## Results for crystals with the rock-salt structure: Poisson's ratio, static permittivity and lattice parameter a

The table below lists the Poisson's ratio, static permittivity and lattice parameter a of 7 crystals with the rock-salt structure, all calculated with LDA in VASP 6.6.1.

```
crystal  Poisson's ratio  static relative permittivity   a (Å)
CaO                0.223                         14.61  4.7191
BaSe               0.269                         13.41  6.5166
BaS                0.272                         14.09  6.3063
CaTe               0.243                         12.26  6.2215
SrSe               0.240                         11.26  6.1347
CaSe               0.231                         11.75  5.8027
BaTe               0.270                         12.71  6.9008
```

The Poisson's ratio ranged from 0.223 for CaO up to 0.272 for BaS. Crystals with a larger lattice parameter a mostly had a higher Poisson's ratio as well. One case ran the other way: BaSe, with the larger lattice parameter a (6.5166 Å against 6.3063 Å for BaS), had a Poisson's ratio of 0.269, lower than the 0.272 of BaS. The Poisson's ratio did not follow a single direction down the group: BaS 0.272, BaSe 0.269, BaTe 0.270. The 3 crystals that contain barium had a mean Poisson's ratio of 0.270. The others had a mean of 0.234.